## Table of band gaps for crystals that contain aluminium

We calculated the band gaps of 9 crystals that contain aluminium with rev-vdW-DF2. The calculations were run in CP2K, and the results are collected in the table below. All structures were first relaxed with r2SCAN. Only then were the listed properties calculated, with a different method. Unlike the other columns, the mean atomic mass was not calculated but simply taken from the formula.

| crystal | structure | band gap (eV) | mean atomic mass (u) |
|---|---|---|---|
| ZrAl2O5 | Cmcm | 4.846 | 28 |
| Al2GaInO6 | Cm | 2.459 | 33 |
| AlInO3 | P6_3/mmc | 2.321 | 38 |
| Sr2AlBiO6 | Fm-3m | 0.473 | 51 |
| AlInAsP | Pm | 0.922 | 62 |
| VAl2Mo5 | P-4m2 | 0.000 | 73 |
| Al4GaSb5 | Imm2 | 0.921 | 79 |
| Al2WMo5 | P-4m2 | 0.000 | 90 |
| Ta6AlSnC4 | P-6m2 | 0.000 | 107 |

Averaged over the 4 crystals that contain oxygen, the band gap is 2.525 eV, compared with 0.369 eV for the rest. Broadly, the mean atomic mass moves against the band gap: a larger band gap mostly goes with a lower mean atomic mass. One exception is AlInAsP. Its band gap is larger than that of Sr2AlBiO6 (0.922 eV against 0.473 eV), yet its mean atomic mass is higher (62 u against 51 u).